## Results for crystals that contain sulfur: effective hole mass and band gap

The following table holds the effective hole mass and band gap of 7 crystals that contain sulfur. All values come from calculations with HSE12s in the unnamed plane-wave code.

| crystal | structure | hole mass (mₑ) | band gap (eV) |
|---|---|---|---|
| YAgS2 | P-42_1m | 0.617 | 2.286 |
| Ga2Cu2TeS3 | C2 | 0.426 | 2.076 |
| YScAg2S4 | Cmm2 | 0.574 | 2.023 |
| GaCuTeS | Cc | 0.337 | 1.869 |
| ScAgS2 | P-42_1m | 0.563 | 1.769 |
| Ga2Cu2Te3S | C2 | 0.297 | 1.653 |
| GaWS4 | C2/m | 0.347 | 0.490 |

Crystals with a larger band gap mostly have a larger effective hole mass as well. Ga2Cu2TeS3 departs from this tendency. Its band gap is larger than that of YScAg2S4 (2.076 eV against 2.023 eV), but its effective hole mass is smaller (0.426 mₑ against 0.574 mₑ). YAgS2 gives the largest effective hole mass, 0.617 mₑ. At the other end, Ga2Cu2Te3S gives 0.297 mₑ. The mean effective hole mass is 0.352 mₑ among the 4 crystals that contain gallium and 0.585 mₑ among the others. The protocol does not test whether every crystal here can be made. Some are known only from calculations.